The minimum direct gaps of 10 crystals of space group Imm2 follow. They were calculated with VASP 6.6.1, using HSEsol. Structures: relaxed first with PBE, a separate method. Unlike the other columns, the mean atomic mass follows from the formula.

```
crystal,mean atomic mass (u),minimum direct gap (eV)
MgZn4Te4Se,88,1.96
SrAl2PbO6,44,1.29
ZnCd4Te5,115,1.35
Na2Bi2SO3,68,2.14
SrZrAl2O6,33,5.05
NaLiSi2,22,0.66
SrTiAl2O6,29,3.66
SrAl2SnO6,36,2.71
YScInN3,48,2.64
SrHfAl2O6,42,5.51
```

No consistent relation between the mean atomic mass and the minimum direct gap appears in this set. Crystals that contain strontium: 5 entries, mean minimum direct gap 3.64 eV. All others: mean minimum direct gap 1.75 eV. The minimum direct gap ranges from 0.66 eV for NaLiSi2 to 5.51 eV for SrHfAl2O6.